The following table gives the density of states near the Fermi level, mean nearest-neighbour distance and formation energy for 10 crystals of space group P-6m2. Every entry is the result of a PBEsol calculation performed with VASP.

| crystal | DOS within 0.2 eV of the Fermi level (states/eV per atom) | mean nearest-neighbour distance (Å) | formation energy (eV/atom) |
|---|---|---|---|
| Zr2SiO3 | 0.493 | 2.266 | −2.012 |
| Ti2P4S | 0.680 | 2.335 | −0.104 |
| Fe6NiPt | 1.517 | 2.411 | 0.049 |
| Ni4Bi3Sb | 0.626 | 2.606 | −0.115 |
| Mg4AuAs3 | 0.303 | 2.698 | −0.266 |
| PtIr9 | 1.251 | 2.698 | 0.098 |
| Ni3Ag3Sn2 | 0.596 | 2.706 | 0.024 |
| Y2AlP3 | 0.204 | 2.709 | −1.012 |
| Zr2V | 1.316 | 2.813 | 0.255 |
| Mg7Al | 0.413 | 3.088 | 0.017 |

Looking down the table, I see that the crystals with a higher density of states near the Fermi level mostly show a higher formation energy too. A counterexample: Zr2SiO3 (density of states near the Fermi level 0.493 states/eV per atom, formation energy −2.012 eV/atom) and Mg4AuAs3 (density of states near the Fermi level 0.303 states/eV per atom, formation energy −0.266 eV/atom). The density of states near the Fermi level of Zr2SiO3 is higher, yet its formation energy is lower.